### Computed minimum direct gaps of selected crystals of three elements

Calculations were carried out with VASP at the r2SCAN level for 15 crystals of three elements. The minimum direct gaps obtained are listed below. Prior to these calculations, the structures were relaxed with PBEsol. The column for the mean atomic mass is given by the formula and does not depend on the calculations.

| crystal | mean atomic mass (u) | minimum direct gap (eV) |
|---|---|---|
| GaCuTe2 (I-42d) | 97.12 | 0.8 |
| In8As7P (I-42m) | 92.12 | 0.2 |
| Si3GeSn2 (Imm2) | 65.72 | 0.4 |
| SiPbC2 (P3m1) | 64.83 | 0.5 |
| Rb3Sb2Cl9 (P321) | 58.50 | 2.7 |
| Ca3SbP (Pmm2) | 54.59 | 0.6 |
| GaInN2 (Pmc2_1) | 53.14 | 0.9 |
| Zr3HfO8 (Cmmm) | 48.35 | 3.9 |
| NaReO4 (I4_1/a) | 45.53 | 3.9 |
| Na2PtH4 (I4/mmm) | 35.01 | 2.6 |
| MgAl2S4 (Pnma) | 29.50 | 3.5 |
| ScAlN2 (C2/m) | 24.99 | 2.2 |
| CaLiN (Pnma) | 20.34 | 1.9 |
| CaCO3 (R-3c) | 20.02 | 5.8 |
| AlHO2 (Pnma) | 15.00 | 6.9 |

The largest minimum direct gap in the table is found for AlHO2 (6.9 eV), and the smallest for In8As7P (0.2 eV). A tendency is observed for the mean atomic mass to be lower where the minimum direct gap is larger. Not every pair fits. For Zr3HfO8 the minimum direct gap is 3.9 eV and the mean atomic mass is 48.35 u. For CaLiN they are 1.9 eV and 20.34 u. The mean atomic mass of Zr3HfO8 is higher, although its minimum direct gap is larger. The 4 crystals that contain oxygen have a mean minimum direct gap of 5.1 eV, while the mean for the others is 1.5 eV.